Calculated values of net spin moment per atom and formation energy across crystals that contain molybdenum

Below we give the net spin moment per atom and formation energy for 14 crystals that contain molybdenum, as calculated with PBEsol in Quantum ESPRESSO 7.5. The mean atomic mass column reflects the composition only and is not a result of the calculations.

```
crystal     structure  net moment per atom (μB)  formation energy (eV/atom)  mean atomic mass (u)
Cd6Mo           Fm-3m                      0.02                       0.146                 110.1
Mn5Mo3         P4/mmm                      0.64                       0.121                  70.3
CoMo3           Pm-3n                      0.33                       0.064                  86.7
Co4Ir2WMo        Amm2                      0.19                      -0.157                 112.5
MnFeMo4B4        P4/m                      0.40                      -0.506                  53.8
CrMo2N3           R-3                      0.07                      -0.639                  47.7
Ba2NiMoSe6      Fm-3m                      0.07                      -0.831                  90.3
Ti3Cr2MoN6        P-6                      0.04                      -1.055                  35.6
Ti3CrMo2N6        P-6                      0.04                      -1.090                  39.3
K3Mo2Br10O     I4/mmm                      0.19                      -1.275                  70.3
NaMo2O4      I4_1/amd                      0.00                      -1.665                  39.8
Mn2MoSiO7          Cm                      0.91                      -2.030                  31.4
HfMo2SiO8         I-4                      0.17                      -2.405                  43.9
HfV2MoO8           P2                      0.31                      -2.512                  42.0
```

The largest net spin moment per atom belongs to Mn2MoSiO7 (0.91 μB) and the smallest net spin moment per atom to NaMo2O4 (0.00 μB). No systematic connection between net spin moment per atom and mean atomic mass appears in these data. For the 3 entries that contain manganese, the average net spin moment per atom comes to 0.65 μB, while the remaining entries average 0.13 μB.